For this exercise, the mean nearest-neighbour distance and density of 15 crystals of two elements were calculated with PET-MAD-S 1.6, using UPET 0.3.1, and collected in the table below.

| crystal | mean nearest-neighbour distance (Å) | density (g/cm³) |
|---|---|---|
| Cs2Te (Pnma) | 3.798 | 4.1 |
| Ga2S3 (R-3c) | 2.383 | 4.3 |
| Si3Ge7 (R3m) | 2.413 | 4.5 |
| SiGe5 (P3m1) | 2.429 | 4.8 |
| Ga7Te10 (R32) | 2.605 | 5.3 |
| InSb (wurtzite) | 2.831 | 5.6 |
| TiCu (R-3m) | 2.700 | 6.6 |
| TiTe (NiAs type) | 2.795 | 6.8 |
| WO3 (P-42_1m) | 1.780 | 6.9 |
| CdAs (rock salt) | 2.797 | 7.1 |
| V3Sb2 (R-3m) | 2.648 | 7.4 |
| SiPb2 (fluorite) | 3.055 | 8.4 |
| InPd (CsCl type) | 2.836 | 10.5 |
| Hf3N2 (R3m) | 2.249 | 13.6 |
| Ta5Nb (P2/m) | 2.855 | 15.2 |

The density was highest for Ta5Nb and lowest for Cs2Te, with values of 15.2 g/cm³ and 4.1 g/cm³. Comparing the columns for density and mean nearest-neighbour distance revealed no clear tendency in either direction. The crystals TiTe and WO3 had nearly the same density, 6.8 g/cm³ and 6.9 g/cm³, but clearly different mean nearest-neighbour distances, 2.795 Å and 1.780 Å.